Each of the 9 point defects in crystals that contain strontium in the table was calculated with LDA in Quantum ESPRESSO 7.5, and the columns give the maximum atomic spin moment and maximum gap near the Fermi level that came out.

\begin{tabular}{lrrrr}
\hline
crystal & crystal structure & defect & max. spin moment of an atom (μB) & max. gap near the Fermi level (eV) \\
\hline
Ba2Sr2RuMoO8 & Amm2 & Ba vacancy (site 2 of 2), cell of 27 atoms & 0.55 & 0.304 \\
Sr2MnO4 & I4/mmm & Cr-doped, cell of 28 atoms & 2.14 & 0.331 \\
SrTiO3 & I4/mcm & 16.7\% N & 0.49 & 0.914 \\
BaSrTi2O6 & Cm & Ti vacancy (site 1 of 2), cell of 29 atoms & 0.63 & 1.710 \\
Sr2CaF6 & P-3m1 & Cu interstitial, cell of 37 atoms & 0.29 & 1.744 \\
SrO & rock salt & P-doped, cell of 32 atoms & 0.45 & 1.847 \\
BaSrCuBrO2 & R3m & K-doped, cell of 24 atoms & 0.15 & 2.565 \\
Sr3Ca2O5 & C2/m & Sr vacancy (site 1 of 2), cell of 29 atoms & 0.23 & 3.653 \\
SrF2 & fluorite & Sr vacancy, cell of 23 atoms & 0.19 & 7.082 \\
\hline
\end{tabular}

In the maximum gap near the Fermi level column the two ends are the Sr vacancy in SrF2 and the Ba vacancy in Ba2Sr2RuMoO8: the Sr vacancy in SrF2 has the largest maximum gap near the Fermi level with 7.082 eV, and the Ba vacancy in Ba2Sr2RuMoO8 the smallest maximum gap near the Fermi level with 0.304 eV. There is a tendency in the table: a larger maximum atomic spin moment mostly comes with a smaller maximum gap near the Fermi level. An example that breaks the trend is Cr-doped Sr2MnO4, which has a larger maximum atomic spin moment than the Ba vacancy in Ba2Sr2RuMoO8 (2.14 μB and 0.55 μB) but a maximum gap near the Fermi level that is larger (0.331 eV and 0.304 eV).